# Crystals of three elements: shear modulus, elastic constant C33 and effective hole mass

Below are the shear modulus, elastic constant C33 and effective hole mass of 14 crystals of three elements. The calculations used PBE+D4 as implemented in CP2K. No calculation is needed for the mean atomic mass, since the formula determines it.

| crystal | shear modulus (GPa) | C33 (GPa) | mean atomic mass (u) | hole mass (mₑ) |
|---|---|---|---|---|
| La2Se2S (P-6m2) | 10 | 124.2 | 94 | 0.365 |
| In2SeS (P-6m2) | 17 | 41.5 | 85 | 0.141 |
| InSbSe3 (R3m) | 18 | 40.7 | 95 | 0.356 |
| MgZnSe2 (R3m) | 19 | 92.5 | 62 | 0.305 |
| ZnHgS2 (P-4m2) | 21 | 85.8 | 83 | 0.173 |
| Al2SeS (P-6m2) | 21 | 41.6 | 41 | 0.490 |
| Al4BiSb3 (P-4m2) | 29 | 76.9 | 85 | 0.144 |
| Li4SeS (R-3m) | 30 | 79.3 | 23 | 0.625 |
| Al2SbAs (P3m1) | 34 | 131.1 | 63 | 0.233 |
| Al2SbAs (P-4m2) | 35 | 94.0 | 63 | 0.197 |
| Al3SbAs2 (I-4m2) | 37 | 96.8 | 59 | 0.212 |
| Al3AsP2 (I-4m2) | 46 | 123.6 | 36 | 0.315 |
| GaBP2 (R3m) | 84 | 286.2 | 36 | 0.263 |
| ZnSiN2 (R3m) | 91 | 368.1 | 30 | 0.648 |

Compared pair by pair, the crystal whose shear modulus is higher usually has the lower mean atomic mass. Al2SbAs (P3m1) and Al2SeS run counter to this tendency. The shear modulus of Al2SbAs (P3m1) (34 GPa) exceeds that of Al2SeS (21 GPa), whereas the mean atomic mass of Al2SbAs (P3m1) (63 u) is higher than that of Al2SeS (41 u).

ZnSiN2 has the highest shear modulus in the table, 91 GPa, and La2Se2S has the lowest shear modulus, 10 GPa. Averaged over the 6 crystals that contain selenium, the shear modulus is 19 GPa. For the rest it is 47 GPa.